Calculated band gap and formation energy of crystals that contain magnesium

We calculate the band gap and formation energy of 6 crystals that contain magnesium. We use PBEsol and run the calculations in Quantum ESPRESSO 7.5. The table below shows the results. The column of mean atomic mass needs no calculation. The formula determines it.

| crystal | structure | mean atomic mass (u) | band gap (eV) | formation energy (eV/atom) |
|---|---|---|---|---|
| Mg3SiGe2N6 | P31c | 27.53 | 0.6 | −0.645 |
| CaMgS2 | R-3m | 32.13 | 2.6 | −1.840 |
| MgZn3Ge2O8 | R-3m | 35.26 | 1.7 | −1.785 |
| Mg2Ni | P6_222 | 35.77 | 0.0 | −0.142 |
| MgCd3Hg3Te7 | R3m | 132.61 | 0.0 | −0.323 |
| MgHg4Te4Se | R3m | 141.60 | 0.0 | −0.262 |

The formation energy ranges from −1.840 eV/atom for CaMgS2 to −0.142 eV/atom for Mg2Ni. Crystals with a larger band gap mostly have a lower formation energy.